## Table of band gaps for crystals of space group P-4m2 that contain phosphorus

For 11 crystals of space group P-4m2 that contain phosphorus we calculated the band gaps with PBEsol in GPAW, and the results are gathered in the table below. The crystal structures used here had been relaxed beforehand with PBE. Note on the columns: the mean atomic mass follows from the formula alone and does not depend on the calculations.

\begin{tabular}{lrr}
\hline
crystal & mean atomic mass (u) & band gap (eV) \\
\hline
In6Sb5P & 110.7 & 0.00 \\
Li2FeCoP2 & 31.8 & 0.00 \\
Hf4Ni3P8 & 75.9 & 0.00 \\
Ti4Ni3P8 & 41.0 & 0.00 \\
InBAsP & 57.9 & 0.00 \\
GaInAsP & 72.6 & 0.15 \\
AlIn5P6 & 65.6 & 0.67 \\
GaInP2 & 61.6 & 0.70 \\
AlInAsP & 61.9 & 0.77 \\
Al2AsP & 40.0 & 1.39 \\
AlInP2 & 50.9 & 1.47 \\
\hline
\end{tabular}

Averaged over the 4 crystals that contain aluminium, the band gap is 1.07 eV, compared with 0.12 eV for the rest. The mean atomic mass does not follow the band gap in any recognisable pattern across this set.